The following values of density and effective hole mass for 8 crystals that contain oxygen are calculated, not measured. The calculations used PBEsol as implemented in GPAW 26.7.0.

| crystal | density (g/cm³) | hole mass (mₑ) |
|---|---|---|
| TaPb2SbO6 (Amm2) | 8.800 | 0.5 |
| LaLuAl2O6 (R32) | 7.360 | 0.9 |
| Pb2Sb3AsO12 (P312) | 6.829 | 0.7 |
| BaZrTiSnO6 (F-43m) | 6.167 | 0.8 |
| ZrO2 (Pca2_1) | 6.120 | 1.9 |
| LaLuYScO6 (R3) | 5.796 | 1.3 |
| ZrTiMn2O6 (R3) | 5.064 | 2.0 |
| ZrHfGe2O8 (Pm) | 4.167 | 2.2 |

There is a broad tendency for the effective hole mass to fall as the density rises, with some exceptions. The tendency does not hold for LaLuAl2O6 and Pb2Sb3AsO12. Although LaLuAl2O6 has a higher density (7.360 g/cm³, against 6.829 g/cm³ for Pb2Sb3AsO12), its effective hole mass of 0.9 mₑ is larger than the 0.7 mₑ of Pb2Sb3AsO12.